The effective electron mass, effective hole mass and band gap given here for 11 crystals of space group Pmm2 that contain sulfur were obtained by calculation, using PBE as implemented in CP2K 2026.2.

```
crystal       electron mass (mₑ)  hole mass (mₑ)  band gap (eV)
MgZn5S6                      0.2           0.398           2.06
MgCd2SnS4                    0.4           0.913           1.22
Zr3HfS8                      0.3           0.388           0.87
Zn4Te2SeS                    0.1           0.202           0.85
ZnCdSeS                      0.1           0.233           0.83
ZrHf3S8                      0.5           0.393           0.76
BaTiH2S2                     0.5           0.315           0.67
Zn3CdTe2SeS                  0.1           0.183           0.67
Pb2SeS                       0.1           0.123           0.47
ZnCd3Te2SeS                  0.1           0.137           0.42
Zn2Cd2Te2SeS                 0.1           0.143           0.42
```

MgZn5S6 and ZrHf3S8 have nearly the same effective hole mass (0.398 mₑ and 0.393 mₑ), but clearly different values of the band gap: 2.06 eV and 0.76 eV. Crystals with a larger effective hole mass mostly have a larger band gap as well, though not in every case. Not every pair follows the trend. ZrHf3S8, whose effective hole mass is larger than that of Zn4Te2SeS (0.393 mₑ versus 0.202 mₑ), has a band gap of 0.76 eV, which is smaller than the 0.85 eV found for Zn4Te2SeS.